Electron affinity, ionisation energy and band gap of films with (001) faces

I calculated the electron affinity, ionisation energy and band gap of 15 films with (001) faces with SCAN in VASP, and the results are in the table below. The relaxation of the structures was done separately, with r2SCAN, before these calculations.

| crystal | crystal structure | film | electron affinity (eV) | ionisation energy (eV) | band gap (eV) |
|---|---|---|---|---|---|
| Ta2O5(001) | C2/c | 13.4 Å | 5.57 | 8.8 | 3.20 |
| NaIO4(001) | I4_1/a | 14.7 Å | 6.14 | 8.7 | 2.56 |
| SiGeO4(001) | C2 | 19.0 Å | 4.82 | 8.4 | 3.61 |
| GeO2(001) | P4_12_12 | 10.8 Å | 5.65 | 8.3 | 2.70 |
| Li2SO4(001) | P2_1/c | 7.9 Å | 0.83 | 7.3 | 6.49 |
| TaAlO4(001) | P2/c | 9.8 Å | 3.67 | 7.1 | 3.41 |
| MgC2(001) | I4/mmm | 14.1 Å | 4.57 | 7.1 | 2.49 |
| CaBr2(001) | rutile | 8.8 Å | 1.99 | 6.9 | 4.94 |
| TiO2(001) | Pnma | 18.1 Å | 3.92 | 6.9 | 2.99 |
| AgCl(001) | – | 11 Å, Ag at the surface | 4.27 | 5.8 | 1.54 |
| BaTeO3(001) | P2_1/m | 20.3 Å | 2.27 | 5.3 | 3.03 |
| YbS(001) | rock salt | 8.5 Å | 2.64 | 5.2 | 2.52 |
| PbSe(001) | rock salt | 12.4 Å | 3.39 | 4.6 | 1.25 |
| ZrTiO4(001) | P2_1 | 15.3 Å | 1.25 | 4.1 | 2.84 |
| Cs3HF2(001) | Immm | 19.2 Å | 0.30 | 3.0 | 2.70 |

Looking down the columns, the crystals with the larger electron affinity usually also have the higher ionisation energy. AgCl(001) and Li2SO4(001) go against this. The electron affinity of AgCl(001) is larger (4.27 eV against 0.83 eV), but its ionisation energy is lower than that of Li2SO4(001) (5.8 eV against 7.3 eV). Of PbSe(001) and CaBr2(001), PbSe(001) has the larger electron affinity, 3.39 eV to 1.99 eV, and still its ionisation energy (4.6 eV) is lower than that of CaBr2(001) (6.9 eV). So this pair breaks the tendency too. Ta2O5(001) has the highest ionisation energy in the table, 8.8 eV, and Cs3HF2(001) the lowest, 3.0 eV.